**Band gap, formation energy and volume per atom computed for a set of crystals that contain sulfur**

The values of band gap, formation energy and volume per atom shown here for 10 crystals that contain sulfur were obtained from calculations with TM, run in VASP 6.6.1.

```
crystal	structure	band gap (eV)	formation energy (eV/atom)	volume per atom (Å³)
SrAs2S6	P-31m	0.37	-0.42	23.2
Sr3Ga2S6	I4/mmm	0.00	-1.49	23.6
SiS2	I-42d	3.01	-0.75	21.3
GeS2	I-42d	2.57	-0.43	22.9
ZnS	rock salt	0.00	-0.57	16.0
WS3	ReO3 type	0.00	0.05	25.4
LaNbS4	I4_1/a	1.41	-1.42	24.6
In2Se2S	Cm	0.43	-0.54	27.6
BaTiS3	cubic perovskite	0.00	-1.80	22.0
Al2Se2S	Cm	1.39	-0.90	23.2
```

No clear connection between band gap and volume per atom can be seen among these crystals.